The table below lists the degree of spin polarisation near the Fermi level and formation energy of 10 crystals that contain iron. All values were calculated with PBEsol in Quantum ESPRESSO.

\begin{tabular}{lrrr}
\hline
crystal & structure & degree of spin polarisation (\%) & formation energy (eV/atom) \\
\hline
FeCuCl4 & Cmmm & 7 & -0.684 \\
MnFeMo4B4 & P4/m & 16 & -0.506 \\
FeCoB2 & I-4m2 & 46 & -0.431 \\
KBaFe4As4 & C2/m & 23 & -0.427 \\
AlFe2Co & P4/mmm & 61 & -0.123 \\
FeCo7 & P4/mmm & 70 & 0.020 \\
MnFe6Co & P4/mmm & 39 & 0.033 \\
MnFe3 & Cmmm & 44 & 0.037 \\
FeCo2Pd & Pmm2 & 70 & 0.077 \\
FeCo2Ni4Ag & Pmm2 & 67 & 0.123 \\
\hline
\end{tabular}

- Taking the mean degree of spin polarisation near the Fermi level over the 6 crystals that contain cobalt gives 59 %. For the remaining crystals, the mean is 22 %.
- In this table, a higher degree of spin polarisation near the Fermi level mostly comes with a higher formation energy. We should read this as a tendency, since not every pair of crystals follows it.
- We can see an exception when we compare FeCoB2 with MnFe6Co. FeCoB2 has the higher degree of spin polarisation near the Fermi level (46 % against 39 %), and yet its formation energy of -0.431 eV/atom is lower than the 0.033 eV/atom of MnFe6Co.
- We find another exception in AlFe2Co and MnFe3. Although the degree of spin polarisation near the Fermi level is higher for AlFe2Co (61 %) than for MnFe3 (44 %), the formation energy of AlFe2Co, -0.123 eV/atom, is lower than that of MnFe3, which is 0.037 eV/atom.